For 6 crystals that contain oxygen I computed the mean nearest-neighbour distance and minimum optical phonon frequency with rigid-ion Morse in LAMMPS 22 Jul 2025. The table gives the results.

| crystal | structure | mean nearest-neighbour distance (Å) | min. optical phonon at Γ (cm⁻¹) |
|---|---|---|---|
| ZrSi2GeO8 | P2/m | 1.82 | -154.46 |
| GeSn3O8 | Cmmm | 1.96 | 166.90 |
| SnSiO4 | P-3m1 | 1.73 | -218.18 |
| MgZn4O5 | I-4 | 1.97 | 163.53 |
| Zr4TiO10 | Immm | 2.18 | -94.72 |
| Si2GeSnO8 | Imm2 | 1.84 | -207.82 |

Crystals with a higher minimum optical phonon frequency mostly have a larger mean nearest-neighbour distance as well. This does not hold for GeSn3O8 and Zr4TiO10. With 166.90 cm⁻¹ against -94.72 cm⁻¹, GeSn3O8 has the higher minimum optical phonon frequency, yet its mean nearest-neighbour distance is smaller: 1.96 Å against 2.18 Å. The largest mean nearest-neighbour distance I found is that of Zr4TiO10 (2.18 Å). The smallest mean nearest-neighbour distance is that of SnSiO4 (1.73 Å). Negative entries in the phonon table mark imaginary frequencies. They show that the structure is not stable in this form.